Below, 13 films that contain oxygen are compared by their minimum direct gap and mean nearest-neighbour distance, each calculated with PBEsol as implemented in the unnamed code.

| crystal | crystal structure | film | minimum direct gap (eV) | mean nearest-neighbour distance (Å) |
|---|---|---|---|---|
| LiGeBO4(100) | I-4 | 9.0 Å | 3.462 | 1.568 |
| GaCuO2(11-20) | R-3m | 4.5 Å | 0.663 | 1.839 |
| ZrGeO4(100) | C2/m | 11.2 Å | 3.704 | 1.860 |
| Nb2O5(010) | Pmmn | 6.4 Å | 2.856 | 1.868 |
| HfTiO4(010) | Pc | 14.8 Å | 2.978 | 1.889 |
| MgO(10-10) | P6_3/mmc | 18.1 Å | 3.110 | 2.003 |
| ZrO2(100) | P4_2/nmc | 7.2 Å | 3.493 | 2.008 |
| Li2MgZrO4(100) | I-4m2 | 4.2 Å | 3.892 | 2.044 |
| Ag2O(111) | Pn-3m | 8.2 Å | 0.594 | 2.045 |
| La2MgHfO6(11-20) | R-3 | 8.6 Å | 3.704 | 2.078 |
| Sr2ZnCu2S2O2(100) | I4/mmm | 4.0 Å | 0.199 | 2.191 |
| Y2O3(100) | C2/m | 18.2 Å | 3.705 | 2.213 |
| SrBiClO2(100) | Cmcm | 8.5 Å | 1.629 | 2.382 |

- At one end of the range sits Li2MgZrO4(100), with a minimum direct gap of 3.892 eV. At the other end is Sr2ZnCu2S2O2(100), with 0.199 eV.
- Within this table, the minimum direct gap and the mean nearest-neighbour distance show no clear relation to each other.
- Compare LiGeBO4(100) (minimum direct gap 3.462 eV, mean nearest-neighbour distance 1.568 Å) with ZrO2(100) (minimum direct gap 3.493 eV, mean nearest-neighbour distance 2.008 Å): nearly equal in minimum direct gap, yet clearly apart in mean nearest-neighbour distance.
- Of the crystals in the table, 3 contain zirconium. Their mean minimum direct gap is 3.696 eV, against 2.290 eV for the others.